Calculated density, minimum direct gap and mean nearest-neighbour distance for crystals of three elements

This table covers density, minimum direct gap and mean nearest-neighbour distance for 14 crystals of three elements. The numbers come from calculations. They were run in SIESTA with LDA. The atomic mass column needs no calculation. The formula fixes it.

| crystal | structure | density (g/cm³) | minimum direct gap (eV) | mean nearest-neighbour distance (Å) | mean atomic mass (u) |
|---|---|---|---|---|---|
| SrHCl | P4/nmm | 3.78 | 3.83 | 2.6251 | 41.4 |
| Ge2SiN4 | P2_1/m | 4.67 | 3.00 | 1.7735 | 32.8 |
| MgZn3S4 | Pmm2 | 3.66 | 2.50 | 2.3268 | 43.6 |
| RbNaS | P4/nmm | 3.01 | 2.46 | 2.9297 | 46.8 |
| MgHfN2 | R-3m | 8.80 | 2.26 | 2.1977 | 57.7 |
| SrTiO3 | P4mm | 5.28 | 2.19 | 2.0769 | 36.7 |
| Ba3SeS2 | P-3m1 | 4.77 | 2.15 | 3.1686 | 92.5 |
| HfSnO4 | Pmn2_1 | 8.24 | 2.11 | 2.0608 | 60.2 |
| WMo2S6 | P-6m2 | 6.01 | 1.68 | 2.3894 | 63.1 |
| MgCdTe2 | I-42d | 5.02 | 1.62 | 2.7588 | 98.0 |
| AgNbO3 | P4mm | 6.82 | 1.53 | 2.0742 | 49.8 |
| Mo2SeS3 | P2_1/m | 5.71 | 1.31 | 2.4097 | 61.2 |
| IrTe6Cl3 | R-3c | 6.41 | 1.17 | 2.7122 | 106.4 |
| Mg2AsI | R3m | 3.41 | 0.76 | 2.6023 | 62.6 |

Among these crystals, SrHCl has the largest minimum direct gap. Mg2AsI has the smallest one. The mean atomic mass tends to go against the minimum direct gap. Crystals whose minimum direct gap is larger mostly have a mean atomic mass that is lower. Not every pair fits. Ba3SeS2 has the larger minimum direct gap, 2.15 eV compared with 1.53 eV for AgNbO3. Its mean atomic mass, 92.5 u, is higher than the 49.8 u of AgNbO3. A similar minimum direct gap does not mean a similar mean atomic mass. SrTiO3 has 2.19 eV and Ba3SeS2 has 2.15 eV. Yet their mean atomic mass values are 36.7 u and 92.5 u.